Here we report the elastic constant C33 and volume per atom for 11 crystals that contain rhodium, all calculated with PET-OMAD-S using UPET.

| crystal | structure | C33 (GPa) | volume per atom (Å³) |
|---|---|---|---|
| Al3NiRhRu | P4mm | 322.69 | 12.69 |
| AlCuRh2 | P4/mmm | 259.15 | 12.75 |
| Rh2W2C | R-3m | 527.98 | 12.82 |
| CuRh3 | P-6m2 | 399.82 | 13.07 |
| Rh5Mo | P-62m | 504.96 | 13.66 |
| CuRh2N2Cl2 | R3m | 199.37 | 13.74 |
| Al6RhIr | P-6m2 | 247.84 | 14.26 |
| NbAl7Rh3W | P312 | 277.50 | 14.79 |
| Al4CuRh | I422 | 178.99 | 14.85 |
| RhTe | NiAs type | 210.17 | 19.69 |
| RhBi | NiAs type | 209.08 | 20.55 |

The volume per atom ranges from 12.69 Å³ for Al3NiRhRu to 20.55 Å³ for RhBi. The elastic constant C33 and the volume per atom tend to move in opposite directions: a higher elastic constant C33 usually comes with a smaller volume per atom. Rh5Mo breaks the pattern relative to AlCuRh2. Its elastic constant C33 is higher (504.96 GPa against 259.15 GPa), while its volume per atom is larger (13.66 Å³ against 12.75 Å³).

Some of these crystals exist only on paper, and the calculations do not show whether all of them can be made.